**Results for crystals of space group I4/mmm: Young's modulus, basal-plane product of resistivity and mean free path, c-axis phonon-limited resistivity at 300 K and electron mean free path at 300 K**

Calculations with PBEsol in the unnamed code yield the Young's modulus, basal-plane product of resistivity and mean free path, c-axis phonon-limited resistivity at 300 K and electron mean free path at 300 K of the 6 crystals of space group I4/mmm in the table.

| crystal | Young's modulus (GPa) | basal-plane product of resistivity and mean free path (×10⁻¹⁶ Ω m²) | c-axis phonon-limited resistivity at 300 K (μΩ cm) | electron mean free path at 300 K (nm) |
|---|---|---|---|---|
| Ti2GaCu | 116 | 6.58 | 32.69 | 4 |
| Nb2CuRu | 132 | 7.61 | 33.52 | 3 |
| Nb2Ru | 167 | 7.69 | 43.29 | 3 |
| Al4Pt | 128 | 7.77 | 13.48 | 13 |
| Ta2CuRu | 167 | 8.11 | 30.94 | 4 |
| Hf2TiC3 | 445 | 30.45 | 18.55 | 18 |

The Young's modulus of Hf2TiC3, 445 GPa, is the highest in the table, and that of Ti2GaCu, 116 GPa, is the lowest. Where the Young's modulus is higher, the basal-plane product of resistivity and mean free path is mostly larger too. A counterexample is Nb2CuRu, whose Young's modulus of 132 GPa is higher than the 128 GPa of Al4Pt, while its basal-plane product of resistivity and mean free path, 7.61 ×10⁻¹⁶ Ω m², is smaller than the 7.77 ×10⁻¹⁶ Ω m² found for Al4Pt. A mean Young's modulus of 138 GPa holds for the 3 crystals that contain copper, and one of 247 GPa for the others.